**Crystals of space group R-3m, with calculated static permittivity and elastic constant C13**

Calculations with PBE in VASP gave the static permittivity and elastic constant C13 of the 15 crystals of space group R-3m listed here.

| crystal | static relative permittivity | C13 (GPa) |
|---|---|---|
| HfSi5N8 | 21.4 | 105 |
| ZrSi5N8 | 27.2 | 105 |
| ScGaN2 | 52.9 | 90 |
| YInN2 | 40.7 | 81 |
| Si5GeN8 | 13.6 | 80 |
| CdSnF4 | 45.4 | 70 |
| BaSrF4 | 8.4 | 42 |
| RbLi6BiO6 | 9.7 | 36 |
| BaMgSe2 | 18.2 | 31 |
| Sr2NF | 25.5 | 28 |
| LiAlO2 | 12.4 | 28 |
| RbLaCl4 | 10.3 | 14 |
| Na2HCl | 10.1 | 12 |
| Cs2IF | 11.2 | 9 |
| Cs2BrCl | 6.2 | 9 |

For YInN2 the elastic constant C13 came to 81 GPa and for Si5GeN8 to 80 GPa, almost the same, yet the static permittivity was 40.7 for YInN2 and 13.6 for Si5GeN8. Crystals with a higher elastic constant C13 tended to have a higher static permittivity as well. Not every crystal followed this tendency. HfSi5N8, with an elastic constant C13 of 105 GPa, had a higher elastic constant C13 than CdSnF4 (70 GPa), yet its static permittivity of 21.4 was lower than the 45.4 of CdSnF4. The tendency did not hold for BaSrF4 and Cs2IF either. Of the two, BaSrF4 had the higher elastic constant C13 (42 GPa, against 9 GPa for Cs2IF), and yet the static permittivity of BaSrF4, 8.4, was lower than the 11.2 of Cs2IF.